The table lists the maximum gap near the Fermi level and maximum atomic spin moment of 15 point defects in crystals that contain scandium. We calculate all values with PBE in GPAW. The crystal structures come from a prior relaxation with PBEsol.

```
crystal    crystal structure                                                                defect  max. gap near the Fermi level (eV)  max. spin moment of an atom (μB)
LuScTa2O8                 P2                                            Ir-doped, cell of 24 atoms                               1.998                              1.08
LaScO3                  Pnma                                                                25% Ti                               3.174                              0.59
NaScO2                  R-3m  Zn-doped, +4.5% biaxial strain in the (0001) plane, cell of 28 atoms                               2.463                              0.32
Sc2TaNbO8                 P2                                            Hf-doped, cell of 24 atoms                               3.686                              0.31
ScGaO3                  C2/m                                                               16.7% N                               2.071                              0.28
ScGa2InO6                 R3                                                               16.7% N                               1.592                              0.28
ScAl3O6                   R3                            Al vacancy (site 2 of 3), cell of 39 atoms                               4.803                              0.24
Sc3InO6                   R3                                            Pb-doped, cell of 40 atoms                               1.987                              0.21
ScTeCl                     –                                                       8.33% Si, sheet                               0.660                              0.21
LuSc2F9                 Cmmm                                     Lu interstitial, cell of 25 atoms                               4.313                              0.20
ScGaBi2O6                 R3                                            Pb-doped, cell of 40 atoms                               2.582                              0.18
ScAlGa2N4              P-42m                                            Pb-doped, cell of 32 atoms                               1.435                              0.12
ScAl7N8                   Cm                                                              14.3% Hg                               2.022                              0.10
ScAl2InO6                 R3                                            Zn-doped, cell of 40 atoms                               3.354                              0.10
ScInCS                  P3m1                                           C vacancy, cell of 35 atoms                               0.513                              0.00
```

Of all entries, Ir-doped LuScTa2O8 shows the largest maximum atomic spin moment, at 1.08 μB, while the C vacancy in ScInCS shows the smallest maximum atomic spin moment, at 0.00 μB. Across the table, the maximum atomic spin moment gives no clear indication of the maximum gap near the Fermi level. For the 10 entries that contain oxygen, the average maximum atomic spin moment comes to 0.36 μB, while the remaining entries average 0.13 μB.